## Crystals that contain nitrogen compared by longitudinal speed of sound and formation energy

For 13 crystals that contain nitrogen, we calculated the longitudinal speed of sound and formation energy with PET-OMAD-S+D3(BJ), using UPET 0.3.1. The results are collected in the table that follows.

```
crystal     structure  longitudinal speed of sound (km/s)  formation energy (eV/atom)
ZnGeN2           R-3m                                7.09                     -0.0591
Al4B3As6N         R3m                                5.92                     -0.0938
Zn2GeSnN4          Pc                                6.40                     -0.2699
AlGaIn4N6        P3m1                                5.98                     -0.3386
Zn2SiSnN4          Pc                                6.91                     -0.5628
Mg4SiSn3N8       P3m1                                6.53                     -0.5953
ScGa5N6          P3m1                                7.03                     -0.8425
YInN2        I4_1/amd                                6.44                     -0.9734
ScAl3B4N8          Pm                               10.40                     -1.1507
ScAl2GaN4       P-42m                                8.29                     -1.3200
AlN          wurtzite                               10.44                     -1.5547
YSc2AlN4           Cm                                8.69                     -1.8568
YSc2AlN4         Cmmm                                8.89                     -1.8710
```

Of all the crystals in the table, AlN has the highest longitudinal speed of sound, at 10.44 km/s, and Al4B3As6N has the lowest, at 5.92 km/s. The formation energy and the longitudinal speed of sound are broadly linked in an inverse way, in that crystals with a higher formation energy mostly show a lower longitudinal speed of sound. The tendency does not hold everywhere. Compared with YInN2, ZnGeN2 has a higher formation energy (-0.0591 eV/atom against -0.9734 eV/atom) but a higher longitudinal speed of sound (7.09 km/s against 6.44 km/s). Another case of this kind involves ScAl3B4N8 and YSc2AlN4 (Cm). With a higher formation energy of -1.1507 eV/atom against -1.8568 eV/atom for YSc2AlN4 (Cm), ScAl3B4N8 might be expected to follow the tendency, yet its longitudinal speed of sound of 10.40 km/s is higher than the 8.69 km/s found for YSc2AlN4 (Cm). The 5 crystals that contain scandium have a mean longitudinal speed of sound of 8.66 km/s, while the rest average 6.96 km/s.